**Films that contain lanthanum compared by electron affinity, ionisation energy, minimum direct gap and surface energy**

Quantum ESPRESSO calculations at the PBEsol level gave the electron affinity, ionisation energy, minimum direct gap and surface energy of the 16 films that contain lanthanum listed here.

| crystal | crystal structure | film | electron affinity (eV) | ionisation energy (eV) | minimum direct gap (eV) | surface energy (J/m²) |
|---|---|---|---|---|---|---|
| LiLaSb2(100) | P4/nmm | 6.5 Å | 2.86 | 3.3 | 0.46 | 0.999 |
| LaBC(100) | I4mm | 9.9 Å | 1.90 | 2.2 | 0.48 | 0.758 |
| La2ZnNiO6(11-20) | R-3 | 8.2 Å | 5.60 | 6.1 | 0.48 | 1.193 |
| LaZnSbO(100) | P4/nmm | 8.4 Å | 2.48 | 3.0 | 0.53 | 0.753 |
| La2SO2(11-20) | P-3m1 | 6.0 Å | 1.77 | 4.0 | 2.37 | 1.006 |
| NaLaO2(11-20) | R-3m | 7.3 Å | 1.29 | 3.7 | 2.53 | 1.014 |
| SrLaGaO4(100) | I4mm | 9.6 Å | 1.85 | 4.5 | 2.65 | 1.137 |
| LaGaO3(11-20) | R-3c | 8.3 Å | 3.48 | 6.2 | 2.81 | 1.079 |
| La3YO6(010) | Cm | 7.7 Å | 1.30 | 4.2 | 2.90 | 1.051 |
| LaYO3(010) | C2/m | 3.8 Å | 1.46 | 4.3 | 2.93 | 0.987 |
| La2MgTiO6(010) | P2_1/c | 8.4 Å | 2.82 | 5.9 | 3.13 | 1.173 |
| LaScO3(10-10) | P6_3/mmc | 9.7 Å | 2.37 | 5.4 | 3.17 | 0.726 |
| LaYV2O8(100) | I-4m2 | 7.3 Å | 4.06 | 7.2 | 3.32 | 0.484 |
| KLaC2O6(010) | C2/m | 5.0 Å | 2.58 | 6.4 | 3.85 | 0.634 |
| LaNbO4(001) | I4_1/a | 8.6 Å | 2.95 | 6.9 | 3.96 | 0.735 |
| LaTaO4(001) | P2_1/c | 3.8 Å | 1.69 | 5.9 | 4.26 | 0.789 |

The minimum direct gap is largest for LaTaO4(001) (4.26 eV) and smallest for LiLaSb2(100) (0.46 eV). Crystals with a larger minimum direct gap mostly have a higher ionisation energy. One exception: La3YO6(010) has a larger minimum direct gap than La2ZnNiO6(11-20) (2.90 eV against 0.48 eV), while its ionisation energy is lower (4.2 eV against 6.1 eV). Likewise, LaScO3(10-10) has a larger minimum direct gap than LaGaO3(11-20) (3.17 eV against 2.81 eV), while its ionisation energy is lower: 5.4 eV against 6.2 eV.